For 8 point defects in crystals that contain oxygen, we calculated the gap between filled and empty levels, distance to the site's neighbours and change in volume per atom with r2SCAN, using the unnamed plane-wave code, and the results are collected in the table below.

```
crystal	crystal structure	defect	gap between filled and empty levels (eV)	mean distance to neighbours (Å)	change in volume (%)
LiNbO3	R3c	25% Si	0.2	1.8038	-0.3
ScNbO4	P2/c	25% V	2.8	1.9157	-2.2
BaTiO3	Pmm2	25% Nb, −1% biaxial strain in the (100) plane	0.0	1.9977	1.1
PbO2	Pbcn	Sb-doped, cell of 24 atoms	0.0	2.0191	-0.6
Ga2O3	C2/m	Rh-doped, cell of 30 atoms	1.8	2.0432	0.8
LaAlO3	R-3c	Mo-doped, cell of 40 atoms	1.9	2.0537	3.0
Li2SiO3	Cmc2_1	Zn-doped, cell of 36 atoms	0.0	2.1784	3.5
SrO2	Cmcm	12.5% Ba	3.0	2.6455	2.8
```

Crystals with a larger distance to the site's neighbours tend to have a larger change in volume per atom as well. The trend does not hold for ScNbO4 with 25% V and LiNbO3 with 25% Si. Although the distance to the site's neighbours of ScNbO4 with 25% V, 1.9157 Å, is larger than that of LiNbO3 with 25% Si, 1.8038 Å, its change in volume per atom is smaller, at -2.2 % against -0.3 %. Among these crystals, Zn-doped Li2SiO3 has the largest change in volume per atom at 3.5 %, while ScNbO4 with 25% V has the smallest at -2.2 %.